# Calculated density of states near the Fermi level and change in volume per atom for point defects in crystals that contain hafnium

We calculated the density of states near the Fermi level and change in volume per atom of 18 point defects in crystals that contain hafnium. The method was r2SCAN+D3(BJ)-ATM. The program was the unnamed code. The results are collected in the table below.

| crystal | crystal structure | defect | DOS within 0.4 eV of the Fermi level (states/eV per atom) | change in volume (%) |
|---|---|---|---|---|
| ZrHfTe2Se2 | P3m1 | 25% Bi | 0.230 | −0.497 |
| ZrHfTi2Si8 | Cm | 25% Ta | 0.293 | 0.426 |
| HfTaC2 | R-3m | F-doped, cell of 28 atoms | 0.246 | 1.176 |
| Hf3TaNb2N6 | P3m1 | 16.7% S | 0.311 | 7.459 |
| Hf3MoN4 | Pmn2_1 | 16.7% Nb | 0.339 | −1.396 |
| Hf2TeSe2S | P3m1 | Sb-doped, cell of 24 atoms | 0.168 | −0.585 |
| HfTi4N5 | R-3m | 5% S | 0.383 | 2.619 |
| HfNbCN | R3m | 25% Zr | 0.317 | 0.444 |
| Hf3Te2S4 | P3m1 | Zr-doped, cell of 36 atoms | 0.198 | 0.107 |
| Hf4InN3 | P6_3/mmc | O-doped, cell of 48 atoms | 0.271 | 0.083 |
| HfWO4 | Cmmm | 12.5% Sb, −1% biaxial strain in the (001) plane | 0.488 | 1.106 |
| ZrHfTiN3 | P3m1 | 25% Sc | 0.328 | −0.605 |
| Hf5Te4 | I4/m | P-doped, cell of 27 atoms | 0.569 | −1.114 |
| Zr4Hf | P-6m2 | 16.7% Y | 0.932 | 1.093 |
| HfTiSi2Ge2 | F222 | 25% Sc | 0.351 | 0.229 |
| HfTa3C4 | Pm-3m | P-doped, cell of 32 atoms | 0.298 | 2.831 |
| HfTe2 | CdI2 type | Bi-doped, −2% biaxial strain in the (0001) plane, cell of 27 atoms | 0.282 | 0.002 |
| HfB2 | P6/mmm | Al-doped, cell of 54 atoms | 0.091 | 2.080 |

Which crystal has the highest density of states near the Fermi level? The answer is Zr4Hf with 16.7% Y, with 0.932 states/eV per atom. The lowest density of states near the Fermi level is found for Al-doped HfB2, with 0.091 states/eV per atom. Does the change in volume per atom depend on the density of states near the Fermi level here? The table gives no clear sign of it. Hf3TaNb2N6 with 16.7% S and HfNbCN with 25% Zr make an instructive pair. The density of states near the Fermi level is 0.311 states/eV per atom for Hf3TaNb2N6 with 16.7% S and 0.317 states/eV per atom for HfNbCN with 25% Zr. The change in volume per atom, however, is 7.459 % for Hf3TaNb2N6 with 16.7% S and 0.444 % for HfNbCN with 25% Zr.